## A comparison of formation energy and maximum zone-centre phonon frequency without LO shift in crystals of space group P2_1

Calculations with MACE-MPA-0 in MACE provided the formation energy and maximum zone-centre phonon frequency without LO shift of 12 crystals of space group P2_1, which are presented in the following table.

| crystal | formation energy (eV/atom) | max. phonon at Γ, no LO shift (cm⁻¹) |
|---|---|---|
| CrFeSiGe | -0.19 | 357 |
| CrAlCoSb | 0.03 | 305 |
| CoNiSiGe | -0.36 | 364 |
| CoRuSi2 | -0.62 | 431 |
| Ge4SnPb | 0.10 | 221 |
| ScNbO4 | -3.14 | 744 |
| CoAuAs2S2 | -0.24 | 327 |
| YNbO4 | -3.17 | 721 |
| CsSbH2O4 | -1.45 | 2522 |
| Al2GaAsN2 | -0.71 | 576 |
| GaFe2P | -0.28 | 328 |
| YAlInN3 | -0.98 | 640 |

With a formation energy of 0.10 eV/atom, Ge4SnPb stands at the top of the set. YNbO4 stands at the bottom, with -3.17 eV/atom. An inverse relation between maximum zone-centre phonon frequency without LO shift and formation energy is apparent. Crystals whose maximum zone-centre phonon frequency without LO shift is higher generally have a lower formation energy, though not in every case. An exception is CsSbH2O4. Its maximum zone-centre phonon frequency without LO shift (2522 cm⁻¹) is higher than that of YNbO4 (721 cm⁻¹), yet its formation energy, -1.45 eV/atom, is higher than the -3.17 eV/atom of YNbO4. Crystals that contain oxygen, 3 in number, show a mean formation energy of -2.59 eV/atom, while the others show -0.36 eV/atom.